Calculated maximum shift of a host atom and outward shift of the neighbours of gallium vacancies

For 14 gallium vacancies, maximum shift of a host atom and outward shift of the neighbours were calculated with LDA in VASP and are tabulated below.

```
crystal    crystal structure                                                                                      defect  max. shift of a host atom (Å)  mean outward shift of neighbours (Å)
AlGa3Sb4                Pmm2                                                  Ga vacancy (site 2 of 2), cell of 31 atoms                          0.378                                 −0.37
AlGaInAs3               Pmm2                                                                Ga vacancy, cell of 23 atoms                          0.575                                 −0.31
Ga5SbAs4                 R3m                                                  Ga vacancy (site 1 of 5), cell of 29 atoms                          0.321                                 −0.26
AlGaPN                  P3m1  Ga vacancy (next to 1 N and 3 P), −1% biaxial strain in the (0001) plane, cell of 31 atoms                          0.449                                 −0.24
GaIn2AsP2               P3m1                                                                Ga vacancy, cell of 23 atoms                          0.443                                 −0.22
GaAlP2                  P3m1                                                  Ga vacancy (site 1 of 3), cell of 35 atoms                          0.248                                 −0.22
Ga3AsP2                I-4m2                                                  Ga vacancy (next to 4 P), cell of 29 atoms                          0.201                                 −0.20
GaP              zinc blende                                                                Ga vacancy, cell of 31 atoms                          0.166                                 −0.17
La2AlGaO6               C2/m                                                                Ga vacancy, cell of 39 atoms                          0.147                                  0.08
MgGaInO4                 R3m                                                                Ga vacancy, cell of 27 atoms                          0.420                                  0.14
ScZnGaO4                 R3m                                                                Ga vacancy, cell of 27 atoms                          0.803                                  0.21
Nb3Ga3N8                 P-6                                                                Ga vacancy, cell of 27 atoms                          0.569                                  0.23
AlGa4InN6                 Cm                                                  Ga vacancy (site 3 of 4), cell of 35 atoms                          0.309                                  0.26
GaInN2                  P3m1                                                  Ga vacancy (site 1 of 3), cell of 35 atoms                          0.411                                  0.32
```

The outward shift of the neighbours and the maximum shift of a host atom show no clear relation in this table. The maximum shift of a host atom spans from 0.147 Å for the Ga vacancy in La2AlGaO6 to 0.803 Å for the Ga vacancy in ScZnGaO4.